8 crystals that contain silicon with their effective electron mass, Poisson's ratio and effective hole mass, calculated with GFN1-xTB in tblite.

```
crystal      structure  electron mass (mₑ)  Poisson's ratio  hole mass (mₑ)
Si2CN4          P2_1/m                 0.9           0.3082           1.971
Si3Ge2PbC6        P31m                 1.0           0.2457           0.869
Si2SnN4           Imma                 0.2           0.2025           0.807
Si2PbN4           Imma                 0.3           0.2139           1.735
Si4GeC5             Cm                 0.4           0.2264           0.699
Si7PbC8          F-43m                 0.5           0.2381           0.904
SiGe7Sn2C10         C2                 0.5           0.2455           0.577
Si2PbN4         P2_1/m                 0.6           0.3141           1.350
```

Si2PbN4 (P2_1/m) tops the table in Poisson's ratio with 0.3141, and Si2SnN4 comes last with 0.2025. Poisson's ratio and effective electron mass tend to rise together in this table. Against the trend, Si2PbN4 (P2_1/m) has a higher Poisson's ratio than Si3Ge2PbC6, 0.3141 against 0.2457, while its effective electron mass of 0.6 mₑ is smaller than the 1.0 mₑ of Si3Ge2PbC6. The Poisson's ratio of Si3Ge2PbC6 (0.2457) is close to that of SiGe7Sn2C10 (0.2455), while their effective electron mass differs clearly, 1.0 mₑ against 0.5 mₑ.